Calculated volume per atom, elastic constant C11 and elastic constant C44 of crystals that contain cadmium

Listed below are 15 crystals that contain cadmium with their volume per atom, elastic constant C11 and elastic constant C44. All values were computed with MACE-MPA-0 using MACE.

```
crystal             volume per atom (Å³)  C11 (GPa)  C44 (GPa)
Zn4CdS5 (R3m)                     21.332        102         22
CdS (rock salt)                   20.866        113         30
MnCdSn2O6 (R3)                    12.992        253         34
ZnInCdPt (P4mm)                   18.765         88         32
MgCd2CoO4 (P3m1)                  14.470        137         18
Eu3CdO4 (Pm-3m)                   15.790        182         51
CdSiTeC (P3m1)                    22.341         62         11
Cd4Hg2Te5S (P3m1)                 35.268         55         10
ZnCd5Se4S2 (R3)                   27.707         66         13
Zn4CdTeS4 (R3m)                   23.137         81         18
MgZn2CdTe4 (P-4m2)                32.683         64         21
CdHgS2 (P4/mmm)                   21.494        103         25
TlCdSbS (R3m)                     32.474         58         12
ThCdIr (P-62m)                    22.562        142         42
ZrCdO3 (R3c)                      13.522        267         60
```

Crystals with a higher elastic constant C44 tend to have a higher elastic constant C11 as well. Compare ZnInCdPt and MgCd2CoO4. The elastic constant C44 is higher for ZnInCdPt (32 GPa) than for MgCd2CoO4 (18 GPa), while the elastic constant C11 is lower for ZnInCdPt (88 GPa) than for MgCd2CoO4 (137 GPa). At the two ends of the range in elastic constant C44 stand ZrCdO3, with 60 GPa, and Cd4Hg2Te5S, with 10 GPa.